# Calculated minimum direct gaps of crystals that contain silicon

Calculations with optB88-vdW in CP2K 2026.2 give the minimum direct gaps of the 8 crystals that contain silicon listed in the table below. The structures used here are not relaxed with the present method but had been relaxed earlier with PBE. The mean atomic mass needs no calculation of this kind, since the formula determines it.

\begin{tabular}{lrr}
\hline
crystal & mean atomic mass (u) & minimum direct gap (eV) \\
\hline
SiGe4 (C2/m) & 63.72 & 0.178 \\
SiSn3O8 (C2/m) & 42.68 & 1.113 \\
Zr3Si3N8 (Imm2) & 33.57 & 1.286 \\
SiGe5N8 (I-4) & 35.95 & 1.956 \\
Hf3SiO8 (C2/m) & 57.63 & 2.713 \\
Si4GeC5 (P3m1) & 24.50 & 3.432 \\
SiC (wurtzite) & 20.05 & 4.123 \\
Si3N4 (P6\_3/m) & 20.04 & 4.592 \\
\hline
\end{tabular}

On the whole, the minimum direct gap is smaller where the mean atomic mass is higher. This is a tendency, not a strict law. Exceptions exist, and Hf3SiO8 and Zr3Si3N8 provide one. Although Hf3SiO8 has the higher mean atomic mass of the two, 57.63 u against 33.57 u, its minimum direct gap of 2.713 eV is larger than that of Zr3Si3N8, 1.286 eV. The largest minimum direct gap in the table belongs to Si3N4 (4.592 eV), the smallest to SiGe4 (0.178 eV).